### Formation energy and Fermi velocity for crystals that contain platinum, as calculated

Calculations with PBEsol in VASP give the formation energy and Fermi velocity for the 15 crystals that contain platinum in the table below.

```
crystal   structure  formation energy (eV/atom)  mean Fermi velocity (×10⁵ m/s)
ScPt2W         Amm2                       −0.59                           2.951
CuPt3          Cmmm                       −0.12                           5.085
Al3Pt        P4/mmm                       −0.48                           8.420
Cu2AgPt         R3m                       −0.01                           8.763
NiCuAgPt       Pmmm                        0.01                           4.268
YTaPt2         Amm2                       −0.76                           3.524
NbCu2Pt      P4/mmm                        0.00                           3.071
AlNiCuPt       P4mm                       −0.35                           4.475
PtRu3          Pmmm                        0.05                           4.798
PtGe       wurtzite                       −0.21                           3.911
Mn2PdPt       F-43m                        0.06                           2.986
AgPt           Pmmn                        0.00                           7.103
InCuPtPb      F-43m                        0.06                           7.631
Al3Pt          C2/m                       −0.49                           8.048
Al3Pt          Cmmm                       −0.48                           7.668
```

- The Fermi velocity ranges from 2.951 ×10⁵ m/s for ScPt2W up to 8.763 ×10⁵ m/s for Cu2AgPt.
- In this table, the formation energy and the Fermi velocity show no clear relation to each other.
- The mean Fermi velocity is 7.153 ×10⁵ m/s for the 4 crystals that contain aluminium and 4.917 ×10⁵ m/s for all the others.